# Defect formation energy, outward shift of the neighbours and maximum shift of a host atom across tellurium vacancies in crystals that contain oxygen, calculated values

Below are the defect formation energy, outward shift of the neighbours and maximum shift of a host atom for 6 tellurium vacancies in crystals that contain oxygen. All values come from MACE-MPA-0 calculations that I ran in MACE.

```
crystal,crystal structure,defect,defect formation energy (eV),mean outward shift of neighbours (Å),max. shift of a host atom (Å)
Li2ZrTeO6,R3,"Te vacancy, cell of 39 atoms",13.4,0.3,0.563
Zn3TeO6,R3,"Te vacancy, cell of 39 atoms",10.3,0.3,0.387
Ba2TeO,C2/m,"Te vacancy, +0.75% biaxial strain in the (11-20) plane, cell of 35 atoms",2.2,0.2,0.358
Y2TeO2,I4/mmm,"Te vacancy, cell of 24 atoms",2.4,-0.1,0.355
TeSO6,R-3,"Te vacancy, cell of 31 atoms",8.1,0.2,0.177
Ba2CuTeO2,P4/mmm,"Te vacancy, cell of 23 atoms",1.6,0.0,0.101
```

The Te vacancy in Li2ZrTeO6 has the highest defect formation energy in the table, at 13.4 eV, and the Te vacancy in Ba2CuTeO2 the lowest defect formation energy, at 1.6 eV. Sorting the table by defect formation energy puts most crystals in a similar order by maximum shift of a host atom, so a higher defect formation energy usually means a larger maximum shift of a host atom. One exception is the Te vacancy in TeSO6: its defect formation energy is higher than that of the Te vacancy in Ba2TeO (8.1 eV against 2.2 eV), yet its maximum shift of a host atom is smaller (0.177 Å against 0.358 Å). Defect energies are given for neutral defects, with atoms exchanged with the pure elements.